Here you find 6 crystals of two elements with their birefringence, static permittivity, effective electron mass and bulk modulus, all calculated with PBEsol using VASP.

| crystal | birefringence, extraordinary less ordinary index | static relative permittivity | electron mass (mₑ) | bulk modulus (GPa) |
|---|---|---|---|---|
| CO2 (P4_12_12) | 0.01 | 7 | 0.9 | 131.8 |
| InF3 (R-3c) | 0.02 | 6 | 0.5 | 18.6 |
| TiO2 (P6_222) | 0.04 | 8 | 1.1 | 79.2 |
| RbN3 (R-3m) | 0.37 | 5 | 1.0 | 15.9 |
| ZnO (rock salt) | 0.00 | 25 | 0.2 | 187.1 |
| SrF2 (fluorite) | 0.00 | 7 | 0.5 | 73.7 |

- The highest bulk modulus in the table belongs to ZnO (187.1 GPa), the lowest to RbN3 (15.9 GPa).
- Crystals with a higher static permittivity mostly have a higher bulk modulus as well.
- There are exceptions, such as TiO2 and CO2: TiO2 has the higher static permittivity (8 against 7), yet its bulk modulus is lower (79.2 GPa against 131.8 GPa).
- I split the table into the 3 crystals that contain oxygen and the remaining ones. Their mean bulk moduli are 132.7 GPa and 36.1 GPa.